### Table of transverse speed of sound, Young's modulus and volume per atom for crystals that contain aluminium

In this round I calculated transverse speed of sound, Young's modulus and volume per atom for 15 crystals that contain aluminium using tblite with GFN1-xTB, and I list the values here.

| crystal | structure | transverse speed of sound (km/s) | Young's modulus (GPa) | volume per atom (Å³) |
|---|---|---|---|---|
| Al2Ga2InP5 | Cm | 3.264 | 93.1 | 22.556 |
| GaAlP2 | Pmn2_1 | 3.478 | 92.7 | 21.922 |
| Al4AsP3 | I-42m | 3.670 | 92.1 | 21.427 |
| AlAs | Pa-3 | 2.854 | 90.6 | 19.387 |
| Al3Ga3AsP5 | P1 | 3.307 | 90.3 | 21.990 |
| Al5As2P3 | C2 | 3.445 | 89.2 | 21.433 |
| Al3GaAs2P2 | Pm | 3.136 | 86.9 | 21.780 |
| AlGa2InAsP3 | Pm | 2.805 | 82.7 | 23.028 |
| Al2InP3 | P3m1 | 3.154 | 80.2 | 23.111 |
| AlGa3InAs3P2 | Cm | 2.598 | 79.7 | 23.217 |
| Al5GaAs5P | Cm | 2.789 | 78.0 | 21.924 |
| AlGa3In2As3P3 | P1 | 2.513 | 76.3 | 23.475 |
| Al2In3AsP4 | Cm | 2.584 | 72.5 | 24.026 |
| Al3In3AsP5 | Pmm2 | 2.640 | 70.7 | 23.716 |
| AlGa2As3 | Pm | 2.388 | 69.3 | 23.167 |

Among these results, AlGa2As3 has the lowest transverse speed of sound (2.388 km/s) and Al4AsP3 the highest transverse speed of sound (3.670 km/s). On the whole, a higher transverse speed of sound is mostly found in the crystals whose Young's modulus is higher. The trend does not hold for Al2Ga2InP5 and Al4AsP3. Although the Young's modulus of Al2Ga2InP5 is higher (93.1 GPa compared with 92.1 GPa), its transverse speed of sound of 3.264 km/s is lower than the 3.670 km/s of Al4AsP3.